This table covers 20 crystals of four elements. Their formation energy, refractive index, density and band gap were obtained from calculations with r2SCAN in the unnamed code.

| crystal | structure | formation energy (eV/atom) | long-wavelength refractive index | density (g/cm³) | band gap (eV) |
|---|---|---|---|---|---|
| ZrTi3N4O2 | Amm2 | -2.200 | 2.67 | 3.576 | 1.1 |
| MgZn4S2O3 | Cm | -1.514 | 2.17 | 4.535 | 1.4 |
| Sc2CuAgS4 | I-42m | -1.345 | 2.60 | 3.619 | 1.6 |
| Mg2Cd2Te3S | Cm | -0.908 | 2.42 | 4.546 | 1.7 |
| TaCu3Se3S | R3m | -0.637 | 2.53 | 5.984 | 1.8 |
| Mg2GaAgSe4 | I-42m | -1.001 | 2.35 | 4.398 | 2.0 |
| ZnBeTeSe | P1 | -0.629 | 2.60 | 5.133 | 2.2 |
| CaMgCdO3 | C2/m | -2.351 | 1.89 | 4.387 | 2.2 |
| SrBiAsO6 | P312 | -1.686 | 1.95 | 6.060 | 2.2 |
| GeSn3Se2S6 | P1 | -0.415 | 2.32 | 3.745 | 2.2 |
| Bi2IBrO2 | Pmn2_1 | -1.116 | 2.51 | 7.425 | 2.4 |
| ZrSn2Pb3O9 | Pmm2 | -1.946 | 2.33 | 8.636 | 2.5 |
| Ti3GeN4O2 | P1 | -1.665 | 2.25 | 3.189 | 2.6 |
| NaLiH4N2 | Fdd2 | -0.474 | 1.60 | 1.386 | 2.7 |
| Cs2Sn2Br5Cl | Pmc2_1 | -1.494 | 1.93 | 4.243 | 2.8 |
| Cs3RbPb4Br12 | Pm | -1.607 | 1.91 | 4.979 | 3.3 |
| BaCaZr2O6 | Amm2 | -3.520 | 2.07 | 5.220 | 3.9 |
| Hf2SiSnO8 | I-4m2 | -2.969 | 2.00 | 7.322 | 4.2 |
| Na4SeSO8 | F222 | -1.728 | 1.51 | 2.984 | 4.6 |
| Sc2SiGeO7 | Cm | -3.103 | 1.86 | 3.817 | 5.0 |

ZrTi3N4O2 shows the highest refractive index in the table (2.67), while Na4SeSO8 shows the lowest refractive index (1.51). In most pairs of crystals, the one whose refractive index is higher has the smaller band gap. One departure from the trend concerns ZnBeTeSe and MgZn4S2O3. The refractive index is 2.60 for ZnBeTeSe and 2.17 for MgZn4S2O3, while the band gap is 2.2 eV and 1.4 eV respectively, so the band gap of ZnBeTeSe is larger. Although their refractive index is almost equal (1.89 for CaMgCdO3, 1.86 for Sc2SiGeO7), the two crystals differ markedly in band gap, with 2.2 eV and 5.0 eV.